Consider the following 9 point defects in crystals that contain manganese. Their change in volume per atom and substitution energy were calculated using UPET at the PET-OMat-S level, and the results are given in the table.

```
crystal     crystal structure                      defect  change in volume (%)  substitution energy (eV)
MnGa2Se4                  I-4  Cr-doped, cell of 35 atoms                 0.019                      0.75
Mn2IrGe                 F-43m  As-doped, cell of 32 atoms                 0.150                      0.66
CaMn2Sb2                P-3m1  Sn-doped, cell of 30 atoms                −0.076                      0.59
MnB2                   P6/mmm  Cl-doped, cell of 24 atoms                12.964                      5.02
VMn2Al                Heusler  In-doped, cell of 32 atoms                 1.857                      1.94
Ta2V3Mn                  R-3m  Fe-doped, cell of 24 atoms                −1.013                     −0.11
Mn2CoIrGe2              P-6m2  Cu-doped, cell of 36 atoms                −0.892                      0.51
MnAl                   P4/mmm  Ga-doped, cell of 32 atoms                −0.037                      0.29
MnAl12                   Im-3  Zn-doped, cell of 26 atoms                −0.329                      0.18
```

As a general tendency, where the substitution energy is higher, the change in volume per atom is larger too. Compare Cr-doped MnGa2Se4 with As-doped Mn2IrGe: Cr-doped MnGa2Se4 has the higher substitution energy, 0.75 eV as against 0.66 eV, and yet its change in volume per atom (0.019 %) is smaller than that of As-doped Mn2IrGe (0.150 %). Of all the crystals listed, Cl-doped MnB2 has the largest change in volume per atom (12.964 %) and Fe-doped Ta2V3Mn the smallest (−1.013 %).